This table gives calculated values, not measured ones: the lattice parameter a and formation energy of 7 crystals of space group P-4m2 that contain carbon, obtained with vdW-DF-cx in SIESTA 5.4.2. The calculations do not produce the mean atomic mass. It comes directly from the chemical formula.

| crystal | mean atomic mass (u) | a (Å) | formation energy (eV/atom) |
|---|---|---|---|
| TiSiC2 | 24.99 | 3.1925 | -0.1482 |
| HfSiC2 | 57.65 | 3.3045 | -0.0088 |
| TaSiC2 | 58.26 | 3.2371 | 0.0123 |
| HfMoC2 | 74.62 | 3.4112 | 0.0309 |
| HfSnC2 | 80.31 | 3.5945 | 0.3198 |
| SiSnC2 | 42.70 | 3.3346 | 0.3760 |
| MoSiC2 | 37.01 | 3.1398 | 0.4092 |

Of all entries, MoSiC2 reaches the highest formation energy (0.4092 eV/atom), while TiSiC2 shows the lowest (-0.1482 eV/atom). Sorting by lattice parameter a leaves the formation energy without a recognizable pattern.